**Densities of states near the Fermi level of crystals of space group F222**

Below are 9 crystals of space group F222. We calculated their densities of states near the Fermi level with PBE, using GPAW. Structure relaxation was a separate step. It used another method, PBEsol. The column with mean atomic mass is not a result of the calculations. It follows directly from the formula.

| crystal | DOS within 0.2 eV of the Fermi level (states/eV per atom) | mean atomic mass (u) |
|---|---|---|
| CuAuHg2Si2 | 0.36 | 120 |
| ScNbSn4 | 0.41 | 102 |
| TiWSi2Ge2 | 0.39 | 72 |
| ScNbGe4 | 0.35 | 71 |
| HfTiSi2Ge2 | 0.35 | 71 |
| HfTiSi4 | 0.34 | 56 |
| TiSiGe | 0.36 | 50 |
| TiNbSi4 | 0.26 | 42 |
| ScNbSi4 | 0.35 | 42 |

The density of states near the Fermi level is highest for ScNbSn4 (0.41 states/eV per atom) and lowest for TiNbSi4 (0.26 states/eV per atom). Compare the density of states near the Fermi level and mean atomic mass columns. Mostly, where the density of states near the Fermi level is higher, the mean atomic mass is higher too. Compare TiSiGe (density of states near the Fermi level 0.36 states/eV per atom, mean atomic mass 50 u) with ScNbGe4 (density of states near the Fermi level 0.35 states/eV per atom, mean atomic mass 71 u). TiSiGe has the higher density of states near the Fermi level, yet the lower mean atomic mass.